**Volume per atom and density computed for crystals of space group P4/nmm**

What follows are calculated volume per atom and density for 9 crystals of space group P4/nmm. I did the calculations in SevenNet 0.13.0 at the SevenNet-l3i5 level. Unlike the other columns, the mean atomic mass needs no calculation. The formula determines it.

| crystal | volume per atom (Å³) | density (g/cm³) | mean atomic mass (u) |
|---|---|---|---|
| LaNiBN | 13.07 | 7.1 | 55.60 |
| HfGeTe | 21.64 | 9.7 | 126.24 |
| Pb2TeSe | 32.81 | 7.9 | 155.24 |
| BaClF | 24.34 | 4.4 | 63.93 |
| NaMnP | 16.91 | 3.6 | 36.30 |
| CaClF | 17.78 | 2.9 | 31.51 |
| AgRh | 16.35 | 10.7 | 105.39 |
| SrClF | 20.45 | 3.8 | 47.36 |
| Na2BH4ClO4 | 10.87 | 2.0 | 13.36 |

There is a loose tendency for crystals with a higher density to have a higher mean atomic mass too. Compare AgRh with Pb2TeSe. The density of AgRh is 10.7 g/cm³, that of Pb2TeSe 7.9 g/cm³, but the mean atomic mass of AgRh, 105.39 u, is lower than that of Pb2TeSe, 155.24 u. The reason Pb2TeSe comes out less dense than AgRh, despite its heavier atoms, is the volume per atom. It is 32.81 Å³ for Pb2TeSe and 16.35 Å³ for AgRh. The density goes up with each heavier member of the group: CaClF 2.9 g/cm³, SrClF 3.8 g/cm³, BaClF 4.4 g/cm³.